## Calculated electron affinity and band gap across films with (001) faces

Here are 9 films with (001) faces with their electron affinity and band gap. None of these numbers were measured. They come from LDA calculations run in Quantum ESPRESSO. A separate method, PBE, was used earlier to relax the crystal structures.

```
crystal      crystal structure             film  electron affinity (eV)  band gap (eV)
YN(001)              rock salt            9.8 Å                     3.3            0.2
CO2(001)              P4_12_12            8.5 Å                     3.9            5.5
PbTe(001)            rock salt           16.4 Å                     4.1            0.8
ZnS2(001)                 Pa-3           12.0 Å                     4.2            1.2
Si4Ge(001)                C2/m  8.3 Å, H-capped                     3.8            1.4
GeO2(001)             P4_32_12            9.1 Å                     6.6            1.8
Ta3N5(001)                Cmcm           20.7 Å                     4.0            1.1
SiO2(001)             P4_12_12            7.1 Å                     4.9            3.4
Li2CO3(001)               C2/c            8.7 Å                     1.3            5.1
```

The band gap ranges from 0.2 eV for YN(001) up to 5.5 eV for CO2(001). Does the electron affinity follow the band gap here? Not in any clear way. Group the crystals by whether they contain oxygen. The 4 that do have a mean band gap of 3.9 eV. The others have 0.9 eV.